Using LDA in ABINIT 10.8.3, we computed the lattice parameter a and density of states near the Fermi level of 6 crystals of space group P-6m2 that contain carbon. The table summarizes these results.

```json
[
  {"crystal": "In2CO", "a (Å)": 3.8276, "DOS within 0.2 eV of the Fermi level (states/eV per atom)": 0.1},
  {"crystal": "Sc2CO", "a (Å)": 3.7271, "DOS within 0.2 eV of the Fermi level (states/eV per atom)": 0.1},
  {"crystal": "Ga2CO", "a (Å)": 3.4539, "DOS within 0.2 eV of the Fermi level (states/eV per atom)": 0.1},
  {"crystal": "ZrHfC2", "a (Å)": 3.3022, "DOS within 0.2 eV of the Fermi level (states/eV per atom)": 0.1},
  {"crystal": "ZrMoC2", "a (Å)": 3.0822, "DOS within 0.2 eV of the Fermi level (states/eV per atom)": 0.2},
  {"crystal": "ZrWC2", "a (Å)": 3.0782, "DOS within 0.2 eV of the Fermi level (states/eV per atom)": 0.2}
]
```

The lattice parameter a spans from 3.0782 Å for ZrWC2 to 3.8276 Å for In2CO. In most cases, the crystals with a larger lattice parameter a have a lower density of states near the Fermi level. For the 3 crystals that contain oxygen, the lattice parameter a averages 3.6695 Å. For the others, it averages 3.1542 Å.